Listed below are 7 crystals of space group R-3m with their Fermi velocity, mean nearest-neighbour distance and formation energy, calculated in VASP 6.6.1 at the r2SCAN level. The column of mean atomic mass is derived from the formula alone.

\begin{tabular}{lrrrr}
\hline
crystal & mean atomic mass (u) & mean Fermi velocity (×10⁵ m/s) & mean nearest-neighbour distance (Å) & formation energy (eV/atom) \\
\hline
NbMo & 94.43 & 6.03 & 2.734 & 0.2682 \\
Zn2BiBr & 104.91 & 8.47 & 2.871 & -0.1221 \\
In2PTe & 97.05 & 11.82 & 2.854 & -0.2650 \\
Ta2SiC & 100.50 & 5.32 & 2.320 & -0.3829 \\
MgPt & 109.69 & 8.61 & 2.710 & -0.6099 \\
ZrNbC2 & 52.04 & 6.58 & 2.277 & -0.9132 \\
V2N & 38.63 & 3.19 & 1.992 & -0.9607 \\
\hline
\end{tabular}

As a tendency, the crystals with the higher formation energies also have the larger mean nearest-neighbour distances. NbMo and Zn2BiBr depart from this tendency. The formation energy of NbMo is higher (0.2682 eV/atom against -0.1221 eV/atom), but its mean nearest-neighbour distance is smaller (2.734 Å against 2.871 Å).